## Table of band gaps for crystals with the zinc-blende structure

I calculated the band gaps of 14 crystals with the zinc-blende structure with WC, using FLEUR, and the table lists the results. Before these calculations I relaxed the crystal structures with a different method, PBE. Unlike the other columns, the mean atomic mass comes from the formula and not from any calculation.

| crystal | band gap (eV) | mean atomic mass (u) |
|---|---|---|
| InN | 0.0 | 64 |
| CdO | 0.0 | 64 |
| BP | 1.2 | 21 |
| NbP | 0.0 | 62 |
| GeC | 1.6 | 42 |
| AlSb | 1.2 | 74 |
| MgSe | 2.4 | 52 |
| GePb | 0.0 | 140 |
| InSb | 0.0 | 118 |
| AlAs | 1.4 | 51 |
| TiGe | 0.2 | 60 |
| AlP | 1.5 | 29 |
| AlN | 3.2 | 20 |
| ZnO | 0.5 | 41 |

Where one crystal has a higher mean atomic mass than another, its band gap is usually smaller. MgSe has a higher mean atomic mass than BP (52 u against 21 u), yet its band gap is larger: 2.4 eV against 1.2 eV.

AlSb and NbP depart from the tendency as well. Although AlSb has the higher mean atomic mass of the two (74 u versus 62 u), its band gap (1.2 eV) is larger than that of NbP (0.0 eV). In the series AlN 3.2 eV, AlP 1.5 eV, AlAs 1.4 eV, AlSb 1.2 eV a single element is replaced by the next one down its group each time, and each replacement lowers the band gap. Taking only the 4 crystals that contain aluminium, I get a mean band gap of 1.8 eV. For the rest the mean is 0.6 eV.